The table lists density of states near the Fermi level, surface energy and mean nearest-neighbour distance for 12 films with (11-20) faces, calculated with r2SCAN in the unnamed plane-wave code.

```
crystal	crystal structure	film	DOS within 0.2 eV of the Fermi level (states/eV per atom)	surface energy (J/m²)	mean nearest-neighbour distance (Å)
HfWN2(11-20)	P-6m2	5.8 Å	0.61	2.7	2.0881
MoN(11-20)	P6_3/mmc	7.0 Å	0.56	2.6	2.0970
Al3Ni2(11-20)	P-3m1	4.0 Å	0.67	1.9	2.3997
LaCo2Ge(11-20)	R-3m	8.1 Å	1.05	1.4	2.4298
TiNbAlC(11-20)	P-6m2	4.6 Å	0.68	2.6	2.2255
NbGe2(11-20)	P6_222	5.8 Å	0.58	1.8	2.6271
VMoN2(11-20)	P6_3/mmc	4.2 Å	0.73	2.8	1.9845
NbN(11-20)	WC type	5.9 Å	0.61	3.1	2.1149
W2SiGe(11-20)	P-6m2	6.3 Å	0.34	1.7	2.5256
Ta2CS(11-20)	R-3m	8.1 Å	0.49	2.1	2.2442
WN(11-20)	WC type	10.0 Å	0.40	1.8	2.1416
TaNbC(11-20)	P3m1	9.3 Å	0.53	3.5	2.1303
```

Among these crystals, LaCo2Ge(11-20) has the highest density of states near the Fermi level, 1.05 states/eV per atom, and W2SiGe(11-20) has the lowest, 0.34 states/eV per atom. No clear connection between mean nearest-neighbour distance and density of states near the Fermi level can be seen among these crystals. Among the 3 crystals that contain tungsten, the density of states near the Fermi level averages 0.45 states/eV per atom. For the remaining crystals, the average is 0.66 states/eV per atom.